**Table of outward shift of the neighbours and maximum shift of a host atom for point defects in crystals that contain oxygen**

The table below gives the outward shift of the neighbours and maximum shift of a host atom for 16 point defects in crystals that contain oxygen, all of them calculated with SevenNet-l3i5+D3(BJ) in SevenNet.

```json
[
  {"crystal": "V2O5", "crystal structure": "Pmmn", "defect": "V vacancy, cell of 27 atoms", "mean outward shift of neighbours (Å)": -0.053, "max. shift of a host atom (Å)": 0.87},
  {"crystal": "Si2GeSnO8", "crystal structure": "Immm", "defect": "O vacancy (next to 2 Si), cell of 35 atoms", "mean outward shift of neighbours (Å)": 0.167, "max. shift of a host atom (Å)": 0.81},
  {"crystal": "Zr2SiGeO8", "crystal structure": "I-4", "defect": "O vacancy (next to 1 Ge), cell of 23 atoms", "mean outward shift of neighbours (Å)": -0.386, "max. shift of a host atom (Å)": 0.39},
  {"crystal": "Mg2ZnCdO4", "crystal structure": "Pmm2", "defect": "O vacancy (site 2 of 4), cell of 31 atoms", "mean outward shift of neighbours (Å)": -0.017, "max. shift of a host atom (Å)": 0.34},
  {"crystal": "HfSi2SnO8", "crystal structure": "I-4m2", "defect": "Si-on-Sn antisite, cell of 48 atoms", "mean outward shift of neighbours (Å)": -0.083, "max. shift of a host atom (Å)": 0.34},
  {"crystal": "Y2Si2O7", "crystal structure": "C2/m", "defect": "O vacancy (site 2 of 3), cell of 32 atoms", "mean outward shift of neighbours (Å)": -0.308, "max. shift of a host atom (Å)": 0.31},
  {"crystal": "MnCr2O4", "crystal structure": "spinel", "defect": "Cr vacancy, cell of 27 atoms", "mean outward shift of neighbours (Å)": 0.187, "max. shift of a host atom (Å)": 0.24},
  {"crystal": "Ta8Ag2O21", "crystal structure": "C2/m", "defect": "O vacancy (site 6 of 8), cell of 30 atoms", "mean outward shift of neighbours (Å)": 0.233, "max. shift of a host atom (Å)": 0.23},
  {"crystal": "Sc2AlGaO6", "crystal structure": "R3", "defect": "Sc vacancy (site 2 of 2), cell of 39 atoms", "mean outward shift of neighbours (Å)": 0.150, "max. shift of a host atom (Å)": 0.23},
  {"crystal": "Mg3Zn2CdO6", "crystal structure": "P3m1", "defect": "Cd-on-Mg antisite (site 1 of 3), cell of 36 atoms", "mean outward shift of neighbours (Å)": 0.198, "max. shift of a host atom (Å)": 0.21},
  {"crystal": "ScAlIn2O6", "crystal structure": "R3", "defect": "Al vacancy, cell of 39 atoms", "mean outward shift of neighbours (Å)": 0.182, "max. shift of a host atom (Å)": 0.20},
  {"crystal": "Rh2O3", "crystal structure": "R-3c", "defect": "Rh vacancy, cell of 39 atoms", "mean outward shift of neighbours (Å)": 0.087, "max. shift of a host atom (Å)": 0.16},
  {"crystal": "AlInCu2O4", "crystal structure": "P-3m1", "defect": "Cu vacancy, cell of 31 atoms", "mean outward shift of neighbours (Å)": 0.052, "max. shift of a host atom (Å)": 0.11},
  {"crystal": "SnPbO2", "crystal structure": "P4/nmm", "defect": "Sn-on-Pb antisite, cell of 32 atoms", "mean outward shift of neighbours (Å)": -0.077, "max. shift of a host atom (Å)": 0.08},
  {"crystal": "LaHf2AgO6", "crystal structure": "Pmn2_1", "defect": "Ag vacancy, cell of 39 atoms", "mean outward shift of neighbours (Å)": 0.068, "max. shift of a host atom (Å)": 0.07},
  {"crystal": "HfSnO4", "crystal structure": "Cmmm", "defect": "Hf-on-Sn antisite, cell of 24 atoms", "mean outward shift of neighbours (Å)": 0.000, "max. shift of a host atom (Å)": 0.01}
]
```

Knowing the outward shift of the neighbours of a crystal here gives no clear indication of its maximum shift of a host atom. The 4 crystals that contain silicon have a mean outward shift of the neighbours of -0.152 Å, compared with 0.084 Å for the remaining ones.